For 17 crystals of space group Pmm2, shear modulus and mean nearest-neighbour distance as calculated with SevenNet-0+D3(BJ) using SevenNet.

```
crystal      shear modulus (GPa)  mean nearest-neighbour distance (Å)
KLiTa2O6                      82                                2.035
KLaHf2O6                      82                                2.190
NaLiTa2O6                     75                                2.011
Sr2ZrHfO6                     73                                2.190
NaLiMn2O4                     38                                2.024
WMo3S8                        33                                2.404
Ti2BrN2F                      31                                2.102
Zr2SeO3                       30                                2.128
Ti2BrN2Cl                     27                                2.173
HfTiN2Cl2                     26                                2.202
Ga4SbAsP2                     25                                2.407
YAgSO                         25                                2.309
Ti2IBrN2                      25                                2.238
Al2SbAs                       22                                2.526
In2BrClO2                     17                                2.308
ThCa2HfBr12                   10                                2.873
NaYSO                          9                                2.341
```

Mean nearest-neighbour distance is largest for ThCa2HfBr12 (2.873 Å) and smallest for NaLiTa2O6 (2.011 Å). Mean nearest-neighbour distance tends to fall as shear modulus rises in this table.

Against the trend, WMo3S8 has a higher shear modulus than HfTiN2Cl2, 33 GPa against 26 GPa, while its mean nearest-neighbour distance of 2.404 Å is larger than the 2.202 Å of HfTiN2Cl2. Likewise, KLaHf2O6 has a higher shear modulus than NaLiMn2O4 (82 GPa against 38 GPa) but a larger mean nearest-neighbour distance (2.190 Å against 2.024 Å).